### Computed formation energy, density and mean nearest-neighbour distance for a set of crystals with the cubic Laves structure

The formation energy, density and mean nearest-neighbour distance in this table belong to 9 crystals with the cubic Laves structure and result from calculations with PET-OMAD-S in UPET 0.3.1.

| crystal | formation energy (eV/atom) | density (g/cm³) | mean nearest-neighbour distance (Å) |
|---|---|---|---|
| CsBi2 | −0.354 | 8.2 | 3.5957 |
| KSb2 | −0.311 | 5.1 | 3.3817 |
| SrMg2 | −0.103 | 2.5 | 3.3716 |
| LaAg2 | −0.268 | 8.8 | 3.0313 |
| LaAl2 | −0.450 | 5.0 | 3.0013 |
| MgAl2 | 0.014 | 2.3 | 2.8554 |
| MgZn2 | −0.139 | 5.4 | 2.7109 |
| Ru2Mo | 0.349 | 11.4 | 2.6312 |
| Ru2W | 0.366 | 14.7 | 2.6305 |

Of all entries, CsBi2 shows the largest mean nearest-neighbour distance (3.5957 Å) and Ru2W the smallest (2.6305 Å). In general, a larger mean nearest-neighbour distance goes with a lower formation energy in this table. The tendency breaks for KSb2 and LaAl2. With 3.3817 Å against 3.0013 Å, the mean nearest-neighbour distance of KSb2 is larger, yet its formation energy (−0.311 eV/atom) is higher than that of LaAl2 (−0.450 eV/atom).